Transverse speed of sound and bulk modulus of crystals of space group I4/mmm

Below are transverse speed of sound and bulk modulus for 13 crystals of space group I4/mmm. The values come from MACE-MPA-0 calculations run in MACE 0.3.16.

```
crystal	transverse speed of sound (km/s)	bulk modulus (GPa)
WSi2	4.53	311.5
Ti2Nb2CN3	4.70	281.4
Zr2MoN3	3.66	269.3
Co4Ir	3.13	224.2
Fe4Pt	2.52	188.3
Fe2NiPt	2.57	186.2
FePd3	2.50	170.4
HfV2Co2	1.96	142.4
Ba3Sn2O7	3.05	110.6
ThCr2Ge2	1.78	105.8
Ba4ZnCu2HgO8	2.01	61.6
Na5In3O4	2.67	40.1
CsRb5Br2O2	1.76	19.1
```

The table shows a tendency: a higher bulk modulus goes mostly with a higher transverse speed of sound. The tendency does not always hold. For HfV2Co2, the bulk modulus is higher than for Na5In3O4 (142.4 GPa against 40.1 GPa), and still its transverse speed of sound is lower (1.96 km/s against 2.67 km/s). Mean bulk modulus: 57.9 GPa for the 4 crystals that contain oxygen, 208.8 GPa for the others.